# Computed volume per atom and band gap for crystals of space group I4/mcm that contain oxygen

Here are 14 crystals of space group I4/mcm that contain oxygen. Their volume per atom and band gap were calculated with PBEsol in VASP 6.6.1.

| crystal | volume per atom (Å³) | band gap (eV) |
|---|---|---|
| EuTiO3 | 11.6 | 0.0 |
| LaGaO3 | 11.6 | 3.4 |
| CaMoO3 | 11.7 | 0.0 |
| SrMoO3 | 12.4 | 0.0 |
| LuScO3 | 12.8 | 1.4 |
| SrNbO3 | 12.9 | 0.0 |
| SrSbNO2 | 13.0 | 0.0 |
| HfPbO3 | 13.7 | 2.1 |
| PbZrO3 | 14.0 | 2.0 |
| CaPbO3 | 14.0 | 0.2 |
| SrBiNO2 | 14.9 | 0.0 |
| TiPb3O5 | 15.3 | 1.6 |
| Ba4NaSb3O | 34.2 | 0.6 |
| RbBa4Sb3O | 36.2 | 0.9 |

I see no consistent link between the band gap and the volume per atom in these data. Averaged over the 4 crystals that contain strontium, the band gap is 0.0 eV, against 1.2 eV for the rest.

The band gaps here are from PBEsol, which typically gives values smaller than measured.